**Films that contain antimony and their density of states near the Fermi level and work function**

For 10 films that contain antimony, the density of states near the Fermi level and work function were calculated with LDA, using VASP 6.6.1. The results are given in the following table. Before these calculations, the structures were relaxed with PBE.

<table>
<tr><th>crystal</th><th>crystal structure</th><th>film</th><th>DOS within 0.2 eV of the Fermi level (states/eV per atom)</th><th>work function (eV)</th></tr>
<tr><td>B7Sb2P5(110)</td><td>–</td><td>11 Å, Sb at the surface</td><td>0.16</td><td>4.291</td></tr>
<tr><td>CuAuSb(100)</td><td>–</td><td>8 Å, Au at the surface</td><td>0.32</td><td>4.750</td></tr>
<tr><td>Cu2Sb(001)</td><td>P4/nmm</td><td>18.5 Å</td><td>0.34</td><td>4.750</td></tr>
<tr><td>PtSb2(001)</td><td>Pa-3</td><td>9.8 Å</td><td>0.38</td><td>4.900</td></tr>
<tr><td>CuAgSb(100)</td><td>–</td><td>8 Å, Ag at the surface</td><td>0.40</td><td>4.798</td></tr>
<tr><td>AlSb(100)</td><td>I-4m2</td><td>13.7 Å</td><td>0.41</td><td>4.340</td></tr>
<tr><td>InCuAuSb(11-20)</td><td>P3m1</td><td>8.6 Å</td><td>0.55</td><td>4.775</td></tr>
<tr><td>CrSb2(101)</td><td>I4/mcm</td><td>10.8 Å</td><td>0.87</td><td>4.583</td></tr>
<tr><td>MnCuSb(100)</td><td>–</td><td>8 Å, Mn at the surface</td><td>0.88</td><td>4.550</td></tr>
<tr><td>TiGaSb(100)</td><td>Fdd2</td><td>6.7 Å</td><td>0.98</td><td>4.399</td></tr>
</table>

Of the crystals in the table, PtSb2(001) had the largest work function, at 4.900 eV, and B7Sb2P5(110) the smallest, at 4.291 eV. No clear relation between the density of states near the Fermi level and the work function was evident in this table. For the rest of the table the mean work function was 4.503 eV, whereas for the 5 crystals that contain copper it was 4.725 eV.